**Worked example: density of states near the Fermi level and distance to the site's neighbours of boron-doped crystals**

In this exercise we look at 8 boron-doped crystals. For each one, the density of states near the Fermi level and distance to the site's neighbours were calculated with PBEsol, using the unnamed code.

| crystal | crystal structure | defect | DOS within 0.4 eV of the Fermi level (states/eV per atom) | mean distance to neighbours (Å) |
|---|---|---|---|---|
| Sc2C | CdI2 type | B-doped, cell of 27 atoms | 0.85 | 2.331 |
| Cr23C6 | Fm-3m | B-doped, cell of 29 atoms | 0.84 | 2.118 |
| MoN | WC type | B-doped, cell of 36 atoms | 0.50 | 2.190 |
| Zr5Al2C3 | R-3m | B-doped, cell of 30 atoms | 0.40 | 2.333 |
| Nb2Si3C5 | P3m1 | B-doped, cell of 40 atoms | 0.33 | 2.084 |
| TiTaC2 | R-3m | B-doped, cell of 28 atoms | 0.29 | 2.219 |
| YC2 | I4/mmm | B-doped, cell of 24 atoms | 0.25 | 1.405 |
| Hf2TiNbC4 | C2/m | B-doped, cell of 32 atoms | 0.24 | 2.285 |

If we sort the crystals by density of states near the Fermi level, the distance to the site's neighbours values come out in no recognisable order. The distance to the site's neighbours ranges from 1.405 Å for B-doped YC2 up to 2.333 Å for B-doped Zr5Al2C3.